Below are formation energy, mean nearest-neighbour distance and elastic constant C12 of 8 crystals of space group P-43m that contain phosphorus. All values were calculated in UPET with PET-OMat-S.

```
crystal    formation energy (eV/atom)  mean nearest-neighbour distance (Å)  C12 (GPa)
Fe4P                             0.52                                2.108      130.5
Zn3Cd3P4                         0.07                                2.573       38.2
In4Sb3P                         -0.11                                2.726       32.7
Si3P4                           -0.12                                2.286       45.7
In4AsP3                         -0.23                                2.598       42.1
SrLiAl3P4                       -0.58                                2.426       45.8
Al4PN3                          -0.97                                2.005      119.3
Y3BePS4                         -1.56                                2.384       58.1
```

In most cases a crystal with a larger mean nearest-neighbour distance has a lower elastic constant C12. Compared with Al4PN3, Fe4P has the larger mean nearest-neighbour distance (2.108 Å against 2.005 Å), yet its elastic constant C12 of 130.5 GPa is higher than the 119.3 GPa of Al4PN3. The elastic constant C12 ranges from 32.7 GPa for In4Sb3P to 130.5 GPa for Fe4P.